**Calculated maximum gap near the Fermi level and maximum atomic spin moment for point defects in crystals that contain oxygen**

Each row of the table is one of 18 point defects in crystals that contain oxygen. The columns hold maximum gap near the Fermi level and maximum atomic spin moment. These were obtained from calculations with HISS in the unnamed code. The structures used here come from a prior relaxation with HSE06.

```
crystal      crystal structure                              defect  max. gap near the Fermi level (eV)  max. spin moment of an atom (μB)
HfO2                    Pca2_1                             12.5% H                               3.926                              0.09
CaAl2O4                 P2_1/m          Hg-doped, cell of 56 atoms                               3.866                              0.31
PdN2O6                       –  N vacancy, sheet, cell of 35 atoms                               3.998                              0.35
AlCuO2                P6_3/mmc          Se-doped, cell of 32 atoms                               1.732                              0.37
Y2Si2O7                 P2_1/m           B-doped, cell of 44 atoms                               4.488                              0.40
SrAl4O7                   C2/c           P-doped, cell of 24 atoms                               2.544                              0.42
BaSc2Se4O12                P-1          Bi-doped, cell of 38 atoms                               4.616                              0.42
Sr3Ti2O7                I4/mmm           P-doped, cell of 48 atoms                               2.037                              0.48
MgTi2O5                   Cmcm           P-doped, cell of 48 atoms                               2.790                              0.50
TiO2                  I4_1/amd           P-doped, cell of 30 atoms                               2.454                              0.50
SrCa4O5                   C2/m           P-doped, cell of 30 atoms                               1.986                              0.58
Si2N2O                  Cmc2_1          Cd-doped, cell of 40 atoms                               4.090                              0.63
TaNO                      C2/m          Ge-doped, cell of 36 atoms                               2.546                              0.65
AuPO4                     C2/c          Ge-doped, cell of 36 atoms                               2.816                              0.66
NbAlO4                    C2/m          Cd-doped, cell of 36 atoms                               2.958                              0.75
Ca2SnO4                   Pbam           V-doped, cell of 28 atoms                               4.821                              0.86
ZrO2                    P2_1/c          Mn-doped, cell of 24 atoms                               3.950                              2.83
BiFeO3                     R3c           P-doped, cell of 40 atoms                               3.701                              4.16
```

No clear tendency links the maximum gap near the Fermi level to the maximum atomic spin moment in these data. The largest maximum gap near the Fermi level in the table is that of V-doped Ca2SnO4, 4.821 eV. The smallest is that of Se-doped AlCuO2, 1.732 eV. Compare HfO2 with 12.5% H with Mn-doped ZrO2. Their maximum gap near the Fermi level values, 3.926 eV and 3.950 eV, are nearly the same. Their maximum atomic spin moment values, 0.09 μB and 2.83 μB, are clearly different. Consider the 3 crystals that contain strontium. Their maximum gap near the Fermi level averages 2.189 eV. The remaining crystals average 3.517 eV.